HSEsol calculations with VASP were performed for 12 crystals that contain germanium, and the resulting band gaps are given in the table. The crystal structures had been relaxed beforehand with PBE. Mean atomic masses were obtained from the formulae rather than from the calculations.

```
crystal     structure  band gap (eV)  mean atomic mass (u)
Si5Ge            Pmma           1.13                  35.5
ZrGeO4         P2_1/c           3.97                  38.0
HfGeO4          I-4m2           4.46                  52.5
Hf3GeO8            Cm           4.61                  61.3
GeSnO4         P2_1/c           2.37                  42.6
Si4Ge6SnPb         C2           0.30                  72.8
SiGe             Imm2           1.09                  50.4
GePb3TeSe3         Cm           0.54                 132.3
CaMgGeSe3         P-6           0.00                  62.3
CoGe            P2_13           0.00                  65.8
GeO2              R32           4.99                  34.9
GeO2           P3_221           5.01                  34.9
```

A broad inverse correlation between band gap and mean atomic mass is observed, with a larger band gap mostly going together with a lower mean atomic mass. An exception is provided by Hf3GeO8 and Si5Ge: Hf3GeO8 has the larger band gap (4.61 eV against 1.13 eV), yet its mean atomic mass is higher (61.3 u against 35.5 u). The synthesisability of these crystals is not addressed by calculations of this type, and a number of them are purely hypothetical.